Below are 6 zirconium-doped crystals that contain nitrogen with their distance to the site's neighbours, maximum gap near the Fermi level and change in volume per atom, each calculated with PBEsol using Quantum ESPRESSO.

| crystal | crystal structure | defect | mean distance to neighbours (Å) | max. gap near the Fermi level (eV) | change in volume (%) |
|---|---|---|---|---|---|
| Sc2GaN3 | P-3m1 | Zr-doped, cell of 24 atoms | 2.21 | 0.609 | 0.600 |
| Y3Sc2InN6 | P3m1 | Zr-doped, cell of 36 atoms | 2.25 | 0.344 | 0.140 |
| Sc3In2N5 | C2/m | Zr-doped, cell of 30 atoms | 2.24 | 1.014 | −0.361 |
| GaN | wurtzite | Zr-doped, cell of 36 atoms | 2.06 | 1.921 | 2.963 |
| Sc2InN3 | I4/mmm | Zr-doped, cell of 30 atoms | 2.24 | 0.362 | 0.373 |
| Sc3InN4 | I4/mmm | Zr-doped, cell of 32 atoms | 2.22 | 0.546 | 0.365 |

As a rule, the maximum gap near the Fermi level is smaller where the distance to the site's neighbours is larger, with some exceptions. One exception is Zr-doped Sc3In2N5, with a distance to the site's neighbours of 2.24 Å and a maximum gap near the Fermi level of 1.014 eV, compared with Zr-doped Sc3InN4, with a distance to the site's neighbours of 2.22 Å and a maximum gap near the Fermi level of 0.546 eV. Its distance to the site's neighbours is larger, but its maximum gap near the Fermi level is larger. The maximum gap near the Fermi level is largest for Zr-doped GaN, with 1.921 eV, and smallest for Zr-doped Y3Sc2InN6, with 0.344 eV.